# Table of Young's modulus, maximum zone-centre phonon frequency without LO shift, Fermi velocity and density of states near the Fermi level for crystals that contain tungsten

Calculations with PBE in the unnamed plane-wave code gave the Young's modulus, maximum zone-centre phonon frequency without LO shift, Fermi velocity and density of states near the Fermi level of the 10 crystals that contain tungsten shown below.

| crystal | structure | Young's modulus (GPa) | max. phonon at Γ, no LO shift (cm⁻¹) | mean Fermi velocity (×10⁵ m/s) | DOS within 0.2 eV of the Fermi level (states/eV per atom) |
|---|---|---|---|---|---|
| WN | wurtzite | 198.43 | 697.8 | 3.9 | 0.7 |
| WMo | Cmme | 347.52 | 247.1 | 7.2 | 0.6 |
| ReW3 | P2/m | 378.74 | 208.7 | 6.0 | 0.7 |
| Ru2W | P-3m1 | 224.31 | 208.4 | 3.7 | 1.0 |
| TaWMo2 | Cmm2 | 297.35 | 242.5 | 6.9 | 0.4 |
| TiWSi2 | P-6m2 | 210.92 | 412.2 | 4.4 | 0.5 |
| AlCo2W | P4/mmm | 345.72 | 345.4 | 3.9 | 0.5 |
| TaW3 | R-3m | 322.35 | 210.1 | 7.5 | 0.4 |
| HfAlWC | R3m | 185.56 | 663.3 | 3.9 | 0.5 |
| HfWSi2 | P-6m2 | 195.21 | 390.1 | 4.3 | 0.5 |

Crystals with a higher maximum zone-centre phonon frequency without LO shift tend to have a lower Young's modulus. The trend does not hold for WMo against Ru2W. Although WMo has a higher maximum zone-centre phonon frequency without LO shift, 247.1 cm⁻¹ compared with 208.4 cm⁻¹, its Young's modulus of 347.52 GPa is higher than the 224.31 GPa of Ru2W. Another case concerns AlCo2W and TaWMo2. The maximum zone-centre phonon frequency without LO shift is higher for AlCo2W (345.4 cm⁻¹ versus 242.5 cm⁻¹), and yet the Young's modulus of AlCo2W (345.72 GPa) is higher than that of TaWMo2 (297.35 GPa).